## Computed minimum direct gaps, crystals of space group P-6m2

Calculations with revTPSS in VASP gave the minimum direct gaps shown below for 9 crystals of space group P-6m2. The crystal structures were relaxed beforehand with a different method, rev-vdW-DF2. The mean atomic mass is given for reference. It comes from the formula, not from the calculations.

```
crystal,minimum direct gap (eV),mean atomic mass (u)
BN,4.581,12.41
AlBN2,1.983,16.45
WMoO4,1.353,57.30
WMoS4,1.510,68.01
ZnSnSeS,1.498,73.78
WMoSe4,1.288,99.28
MoTeSe,0.520,100.84
WTeSe,0.588,130.14
WMoTe4,0.932,131.70
```

As a rule, the mean atomic mass is lower for the crystals whose minimum direct gap is larger. Compare WMoTe4 and MoTeSe. The minimum direct gap is 0.932 eV for WMoTe4 and 0.520 eV for MoTeSe, and the mean atomic mass is 131.70 u for WMoTe4 and 100.84 u for MoTeSe. The crystal with the larger minimum direct gap thus has the higher mean atomic mass, against the tendency. Mean minimum direct gap: 0.680 eV for the 3 crystals that contain tellurium, 2.035 eV for the rest.